### Mean nearest-neighbour distance, density and formation energy for a set of crystals of space group I4/mmm

Calculated mean nearest-neighbour distance, density and formation energy are given for 10 crystals of space group I4/mmm. The calculations used MACE-MPA-0+D3(BJ) and were run in MACE. Unlike the other columns, the mean atomic mass is obtained from the formula and not computed.

```
crystal        mean nearest-neighbour distance (Å)  mean atomic mass (u)  density (g/cm³)  formation energy (eV/atom)
TlO                                         2.3198                 110.2             8.85                      -0.730
Nb2PbSb2O9                                  2.1035                  55.8             6.92                      -2.039
SrLi2Ta2O7                                  2.0450                  47.9             6.62                      -3.015
Ba2SrCaSn4O12                               2.2133                  53.5             6.39                      -2.437
La2Ti3Ag2O10                                2.0135                  46.9             6.21                      -2.864
Ta2O5                                       1.9090                  63.1             5.57                      -2.847
Cs2Pb2Br5Cl                                 3.1665                 111.5             4.51                      -1.583
NaCuO                                       2.0014                  34.2             3.80                      -1.076
SrC2                                        1.7549                  37.2             3.34                      -0.043
Nb2O5                                       1.9234                  38.0             3.27                      -2.512
```

Crystals with a larger mean nearest-neighbour distance tend to have a higher mean atomic mass as well, though not in every case. A counterexample is SrLi2Ta2O7 against Ta2O5: its mean nearest-neighbour distance is larger (2.0450 Å against 1.9090 Å), but its mean atomic mass of 47.9 u is lower than the 63.1 u of Ta2O5. Of the crystals listed, Cs2Pb2Br5Cl has the largest mean nearest-neighbour distance, at 3.1665 Å, and SrC2 the smallest, at 1.7549 Å.

It is not shown here that all of these crystals are obtainable. Several may exist only on paper.